Table of distance to the site's neighbours, change in volume per atom and density of states near the Fermi level for point defects in crystals that contain aluminium

For 9 point defects in crystals that contain aluminium the calculated distance to the site's neighbours, change in volume per atom and density of states near the Fermi level are given below. The calculations used PBE and were run in GPAW.

```
crystal      crystal structure                                                               defect  mean distance to neighbours (Å)  change in volume (%)  DOS within 0.4 eV of the Fermi level (states/eV per atom)
Al2Ir                   P4/mmm                                           Sn-doped, cell of 24 atoms                             2.98                   0.0                                                       0.34
CaAl2              cubic Laves                                                             12.5% La                             3.37                   0.6                                                       0.51
Al13Os4                   C2/m                                                             7.69% Cd                             2.94                   2.3                                                       0.27
Ti3AlC2               P6_3/mmc                                                                25% P                             2.44                   6.5                                                       0.49
Ti3Al2Mo3C4               P3m1                                                             11.1% Mn                             2.04                  −0.5                                                       0.45
ZnAl4Pd                   I222  Ga-doped, −1.2% biaxial strain in the (100) plane, cell of 24 atoms                             2.67                   0.3                                                       0.34
LaZn2AlAs               P4/nmm                                                               25% Cd                             2.69                   3.9                                                       0.35
BaAl2P2               P6_3/mmc                                                             6.25% Ge                             2.51                   0.8                                                       0.15
MgAl2Ir                Heusler                                           Cu-doped, cell of 32 atoms                             2.58                  −0.9                                                       0.28
```

In this table I see no clear relation between change in volume per atom and density of states near the Fermi level. The highest density of states near the Fermi level in the table belongs to CaAl2 with 12.5% La (0.51 states/eV per atom), the lowest to BaAl2P2 with 6.25% Ge (0.15 states/eV per atom).